This table holds minimum direct gaps of 16 crystals that contain tantalum. None of it is measured. I calculated everything with LDA in VASP. The structures were relaxed beforehand with PBEsol. Unlike the other columns, the mean atomic mass needs no calculation. The formula gives it.

| crystal | structure | mean atomic mass (u) | minimum direct gap (eV) |
|---|---|---|---|
| Sr2TaInO6 | I4/m | 56.70 | 4.192 |
| LuYTa2O8 | C2 | 62.81 | 4.051 |
| LiTaO3 | P2_1/c | 47.18 | 3.935 |
| TaInO4 | P2/c | 59.96 | 3.768 |
| LuScTa2O8 | Cm | 59.15 | 3.677 |
| LaScTa2O8 | Cm | 56.15 | 3.641 |
| YTaO4 | P2_1 | 55.64 | 3.248 |
| ScTaO4 | P2_1 | 48.32 | 3.121 |
| Ta2O5 | Pmmn | 63.13 | 2.751 |
| Ba2TaBiO6 | R-3 | 76.06 | 2.460 |
| Ba2TaBiO6 | C2/m | 76.06 | 2.368 |
| Ca2Ta2O7 | Fd-3m | 50.37 | 2.313 |
| TaSbO5 | I4mm | 54.67 | 1.965 |
| Ta2Zn2O7 | Fd-3m | 54.97 | 1.812 |
| TaNbAg2O6 | R-3 | 58.56 | 1.458 |
| TaNbS5 | P2/m | 62.02 | 0.463 |

The minimum direct gap does not track the mean atomic mass here, as far as I can see. The minimum direct gap ranges from 0.463 eV for TaNbS5 to 4.192 eV for Sr2TaInO6.